**Computed band gap and electron affinity across films that contain arsenic**

For 6 films that contain arsenic, the table gives the band gap and electron affinity. These are calculated values, obtained with PBE+D3(BJ) in GPAW 26.7.0. The geometries used here come from an earlier relaxation with PBE, not with the method that produced the tabulated values.

| crystal | crystal structure | film | band gap (eV) | electron affinity (eV) |
|---|---|---|---|---|
| BAs(110) | zinc blende | 10.2 Å | 0.491 | 4.525 |
| Cd2Si2SbAs3(11-20) | – | 8 Å, Sb at the surface | 0.259 | 4.424 |
| Cd2AsCl(11-20) | P3m1 | 9.0 Å | 0.788 | 4.329 |
| Al3As2P(11-20) | P3m1 | 8.0 Å | 1.228 | 4.251 |
| BAsO4(100) | I-4 | 6.9 Å | 3.340 | 3.697 |
| Al3AsN2(100) | Imm2 | 6.6 Å | 1.808 | 3.402 |

By and large, the band gap and the electron affinity move in opposite directions here: where the band gap is larger, the electron affinity is usually smaller. The trend does not hold for BAs(110) compared with Cd2Si2SbAs3(11-20). Although BAs(110) has the larger band gap, 0.491 eV against 0.259 eV, its electron affinity of 4.525 eV is larger than the 4.424 eV of Cd2Si2SbAs3(11-20). At 3.340 eV, BAsO4(100) tops the table in band gap, while Cd2Si2SbAs3(11-20) sits at the bottom with 0.259 eV.